Listed below are the calculated band gap and electron affinity of 8 films with (101) faces. The calculations were done with r2SCAN in VASP. The geometries entering these calculations come from a prior relaxation with PBEsol.

```
crystal           crystal structure                    film  band gap (eV)  electron affinity (eV)
BaSrCl4(101)                 P4/mmm                   4.1 Å            5.8                    1.58
Sc2BiSeBrO3(101)                  –  7 Å, Se at the surface            2.9                    3.58
InTlSe2(101)                 I4/mcm                  10.4 Å            1.6                    3.44
NaGaTe2(101)                 I4/mcm                   7.8 Å            1.4                    3.81
Zr4HfO10(101)                  I4/m                   8.5 Å            4.4                    2.18
HfO2(101)                  P4_2/nmc                   8.8 Å            4.8                    2.33
Sc2BiBrO4(101)               P4/mmm                   7.2 Å            3.2                    2.34
InTe(101)                    I4/mcm                   5.4 Å            0.7                    4.02
```

Looking down the table, one sees that the band gap mostly runs opposite to the electron affinity: crystals with a larger electron affinity usually have a smaller band gap. A comparison of Sc2BiSeBrO3(101) with InTlSe2(101) runs against this tendency: Sc2BiSeBrO3(101) has a larger electron affinity (3.58 eV against 3.44 eV), and yet its band gap, 2.9 eV, is larger than the 1.6 eV of InTlSe2(101). The band gap is largest for BaSrCl4(101) (5.8 eV) and smallest for InTe(101) (0.7 eV).